**Crystals of space group Fm-3m, calculated band gaps**

The table lists the band gaps of 11 crystals of space group Fm-3m, calculated with B3LYP in VASP 6.6.1. Structural relaxation was done separately, with PBEsol. Unlike the other columns, the mean atomic mass is not a result of the calculations but of the formula.

| crystal | band gap (eV) | mean atomic mass (u) |
|---|---|---|
| BiF3 | 6.22 | 66.5 |
| Sr2ZrTiO6 | 4.32 | 41.0 |
| Cs2NaBiBr6 | 4.31 | 97.7 |
| Ba2TiSnO6 | 4.92 | 53.7 |
| Ca2ZrSnO6 | 5.80 | 38.6 |
| Cs2NaInCl6 | 4.89 | 61.6 |
| Ba2SnPbO6 | 1.21 | 69.7 |
| Cs2ScTlCl6 | 4.87 | 72.8 |
| Rb2PdI6 | 0.81 | 115.4 |
| Sr2ZrSnO6 | 6.33 | 48.1 |
| Cs2PdI6 | 0.94 | 126.0 |

- The band gap tends to be smaller where the mean atomic mass is higher.
- BiF3 and Sr2ZrTiO6 go against this. BiF3 has the higher mean atomic mass (66.5 u against 41.0 u), yet its band gap is larger: 6.22 eV against 4.32 eV.
- The 3 crystals that contain zirconium have a mean band gap of 5.48 eV, the others one of 3.52 eV.